**Results for single layers: ionisation energy and minimum direct gap**

Below are 7 single layers with their ionisation energy and minimum direct gap. All values were calculated with HSE06 in the unnamed code. The crystal structures themselves come from an earlier relaxation with r2SCAN.

```
crystal  ionisation energy (eV)  minimum direct gap (eV)
ZrTe2I2                   5.841                    1.778
ThTe2I2                   5.990                    2.254
YTe2I2                    6.107                    1.828
Bi2Te3                    5.805                    1.713
Zr2SeS3                   6.748                    1.729
Hf2SeS3                   6.667                    1.841
HfTe2I2                   5.766                    1.877
```

Comparing minimum direct gap with ionisation energy across these crystals, I find no recognisable pattern.